Here we list 16 crystals that contain cadmium together with their volume per atom and density. The values are results of SevenNet-0 calculations that we run in SevenNet.

| crystal | structure | volume per atom (Å³) | density (g/cm³) |
|---|---|---|---|
| ZnCdSe2 | P3m1 | 26.7 | 5.2 |
| MgAl2Ga2CdO8 | Imm2 | 10.8 | 5.0 |
| Cd5Te4S | R3m | 34.3 | 5.3 |
| MgZn5Cd2Te8 | P3m1 | 31.8 | 5.2 |
| In2CdS4 | spinel | 23.9 | 4.7 |
| Cd2Co6CN | P4/mmm | 11.1 | 9.0 |
| Mg3Cd5O8 | Pm | 15.1 | 5.3 |
| CdNiAg3Se4 | P-43m | 25.6 | 5.8 |
| Mg2Zn2CdO5 | Cm | 13.2 | 4.7 |
| Cd4SiSnO8 | C2/m | 13.5 | 6.4 |
| Cd2SeO | R-3m | 18.0 | 7.4 |
| Cd2TeSe | P-6m2 | 26.8 | 6.7 |
| AlInCd2O5 | P6_3/mmc | 14.1 | 5.9 |
| Mg3ZnCd2Se3S3 | P31m | 25.4 | 3.8 |
| Cd3Se2S | Cc | 28.7 | 5.1 |
| Mg2ZnCdTeSO2 | Pm | 19.9 | 4.4 |

The volume per atom does not follow the density in any clear way here. Density equals the mean atomic mass divided by the volume per atom. With mass in u and volume in Å³, multiplying by 1.6605 gives g/cm³. At the top of the range for volume per atom stands Cd5Te4S with 34.3 Å³. At the bottom stands MgAl2Ga2CdO8 with 10.8 Å³. On average, the volume per atom comes to 14.9 Å³ for the 7 crystals that contain oxygen and to 26.0 Å³ for the rest. A nearly equal density (5.8 g/cm³ for CdNiAg3Se4, 5.9 g/cm³ for AlInCd2O5) does not bring a similar volume per atom here, since the values are 25.6 Å³ and 14.1 Å³.